For 17 crystals of three elements, the mean nearest-neighbour distance, density and band gap were calculated with sX-LDA, using VASP 6.6.1. The values are given in the table below. The mean atomic mass in the table is not a result of the calculations but follows from the formula.

```
crystal     structure  mean atomic mass (u)  mean nearest-neighbour distance (Å)  density (g/cm³)  band gap (eV)
La3InO          Pm-3m                 109.5                                 2.72             7.14          0.000
La3ScO          Pm-3m                  95.5                                 2.75             6.08          0.000
MgCuSb   half-Heusler                  69.9                                 2.66             6.03          0.000
Ga2TeSe          P3m1                  86.5                                 2.50             5.38          0.900
ZnSnSb2         I-42d                 106.9                                 2.67             5.79          0.402
MnNiF6            R-3                  28.5                                 1.80             4.31          4.097
ZrPt2S6         P-31m                  74.9                                 2.39             6.01          1.632
InSiTe3         P-31m                 105.1                                 2.54             5.80          0.713
La3YO           Pm-3m                 104.3                                 2.78             6.43          0.000
Al2TeSe          P3m1                  65.1                                 2.52             4.03          1.243
MgInSb   half-Heusler                  87.0                                 3.02             5.12          0.000
In2TeSe          P3m1                 109.1                                 2.72             5.74          0.470
LiMgSb   half-Heusler                  51.0                                 2.68             4.29          0.000
La3GaO          Pm-3m                 100.5                                 2.69             6.83          0.000
ZnCdSe2            Cm                  83.9                                 2.50             5.54          1.751
Zr2PtS6         P-31m                  63.3                                 2.43             4.90          1.592
MgAuSb   half-Heusler                 114.3                                 2.77             8.71          0.000
```

A larger mean nearest-neighbour distance tends to go with a smaller band gap in this table. An exception is found in In2TeSe and MgCuSb: In2TeSe has the larger mean nearest-neighbour distance of the two (2.72 Å against 2.66 Å), yet its band gap is larger than that of MgCuSb (0.470 eV against 0.000 eV).

The mean nearest-neighbour distance ranges from 1.80 Å for MnNiF6 to 3.02 Å for MgInSb. Along Al2TeSe 2.52 Å, Ga2TeSe 2.50 Å, In2TeSe 2.72 Å, where only one element moves down its group, the mean nearest-neighbour distance does not follow a single direction.